Crystals that contain magnesium, longitudinal speed of sound, mean nearest-neighbour distance and transverse speed of sound

This table holds calculated longitudinal speed of sound, mean nearest-neighbour distance and transverse speed of sound for 9 crystals that contain magnesium. The method was SevenNet-0, and the program was SevenNet.

\begin{tabular}{lrrrr}
\hline
crystal & structure & longitudinal speed of sound (km/s) & mean nearest-neighbour distance (Å) & transverse speed of sound (km/s) \\
\hline
MgSn3 & Cmmm & 2.712 & 3.297 & 0.68 \\
Li2MgAg & Pmmm & 3.592 & 2.801 & 1.73 \\
MgZn2CdSe4 & Cm & 3.987 & 2.527 & 1.97 \\
Mg6ZnSn & P4/mmm & 4.015 & 3.060 & 1.59 \\
Mg2Ag & I4/mmm & 4.078 & 2.877 & 1.88 \\
MgHf2O5 & Cmcm & 5.565 & 2.029 & 2.89 \\
CaMgCdO3 & C2/m & 5.836 & 2.158 & 2.84 \\
CaMg7O2F12 & Pm & 6.610 & 2.031 & 3.69 \\
MgTiO3 & C2/c & 7.125 & 1.874 & 3.83 \\
\hline
\end{tabular}

Of all entries, MgSn3 has the largest mean nearest-neighbour distance (3.297 Å) and MgTiO3 the smallest (1.874 Å). Mean nearest-neighbour distance and transverse speed of sound tend to move in opposite directions in this table. The tendency fails for Mg2Ag and Li2MgAg: mean nearest-neighbour distance 2.877 Å against 2.801 Å, transverse speed of sound 1.88 km/s against 1.73 km/s. The crystal with the larger mean nearest-neighbour distance, Mg2Ag, has the higher transverse speed of sound.